## Calculated net spin moments per atom of crystals that contain oxygen

The following values of the net spin moments per atom refer to 10 crystals that contain oxygen and were obtained from r2SCAN calculations performed with VASP. Relaxation of the crystal structures had been carried out beforehand with PBE+U. While the other quantities are calculated, the mean atomic mass is fixed by the chemical formula.

```
crystal               mean atomic mass (u)  net moment per atom (μB)
LiVZnO4 (P4_122)                        27                     0.000
CaNiBO4 (Ccc2)                          25                     0.000
Mg2Cr3FeO8 (C2/m)                       28                     0.143
Cd2FeGe2O7 (P-42_1m)                    45                     0.364
Mg3TlNiO6 (R-3c)                        39                     0.090
CdNi2GeO5 (P4/nmm)                      42                     0.000
Ba2MnIrO6 (I4/mmm)                      62                     0.000
Ta6FePb2O18 (Cm)                        68                     0.148
V2Mn2O5F7 (C2)                          27                     0.437
Ba2CoSeO6 (I4/mmm)                      51                     0.000
```

For this set of crystals, knowing the net spin moment per atom gives little indication of the mean atomic mass.